Crystals of space group Fm-3m that contain bromine: density, formation energy and lattice parameter a

This covers 9 crystals of space group Fm-3m that contain bromine. The density, formation energy and lattice parameter a in the table were all obtained from PBE calculations in VASP.

```
crystal     density (g/cm³)  formation energy (eV/atom)    a (Å)
Cs2CuAsBr6              4.6                     −1.0486  10.8247
Cs2TlBiBr6              4.3                     −1.3223  12.0952
K2WBr6                  4.2                     −1.0848  10.5589
Cs2InBiBr6              4.1                     −1.2964  11.9696
Cs2LiLaBr6              4.0                     −1.9568  11.4369
Rb2SnBr6                3.8                     −1.3068  10.9992
Rb2TeBr6                3.8                     −1.1507  11.0942
Rb2CaZnBr6              3.7                     −1.6290  11.0357
K2SnBr6                 3.5                     −1.2676  10.8489
```

The highest formation energy here belongs to Cs2CuAsBr6, at −1.0486 eV/atom. The lowest formation energy belongs to Cs2LiLaBr6, at −1.9568 eV/atom. As a rule, a larger lattice parameter a goes along with a lower formation energy in this table, though it doesn't hold for every pair. Cs2InBiBr6 doesn't fit that tendency. Its lattice parameter a is larger than that of Rb2CaZnBr6 (11.9696 Å against 11.0357 Å), yet its formation energy is higher (−1.2964 eV/atom against −1.6290 eV/atom).

Volumes from PBE are typically slightly too large, so the densities are slightly underestimated. Keep in mind that calculations like these don't tell you whether all of these crystals can actually be made. Some of them exist only on paper.